# Computed band gap, formation energy and lattice parameter c for crystals of space group I-4m2 that contain arsenic

We calculated the band gap, formation energy and lattice parameter c of 9 crystals of space group I-4m2 that contain arsenic using r2SCAN+D3(BJ) as implemented in GPAW. The table below collects the values. Unlike the other columns, the mean atomic mass required no calculation beyond the formula.

| crystal | band gap (eV) | formation energy (eV/atom) | c (Å) | mean atomic mass (u) |
|---|---|---|---|---|
| In3As2P | 0.46 | -0.371 | 17.999 | 88 |
| Al2GaSbAs2 | 1.41 | -0.395 | 17.452 | 66 |
| Al3SbAs2 | 1.50 | -0.452 | 17.431 | 59 |
| Ga3SbAs2 | 0.59 | -0.341 | 17.376 | 80 |
| Al2InAs2P | 1.70 | -0.544 | 17.186 | 58 |
| Al3As2P | 1.80 | -0.642 | 16.754 | 44 |
| Ga3As2P | 1.47 | -0.457 | 16.751 | 65 |
| Al2GaAs2P | 1.74 | -0.586 | 16.733 | 51 |
| Al2BAs2P | 1.09 | -0.314 | 16.327 | 41 |

Among these crystals, In3As2P had the largest lattice parameter c, at 17.999 Å, and Al2BAs2P the smallest, at 16.327 Å. Where the mean atomic mass was higher, the lattice parameter c was usually larger too.

A counterexample came from Ga3As2P and Al2InAs2P: with 65 u the mean atomic mass of Ga3As2P was higher than the 58 u of Al2InAs2P, but its lattice parameter c of 16.751 Å was smaller than 17.186 Å. The series Al3As2P 16.754 Å, Ga3As2P 16.751 Å, In3As2P 17.999 Å replaced one element by the next one down its group, but the lattice parameter c did not change in one direction only. For the 6 crystals that contain phosphorus, the average lattice parameter c was 16.958 Å. The remaining crystals averaged 17.420 Å.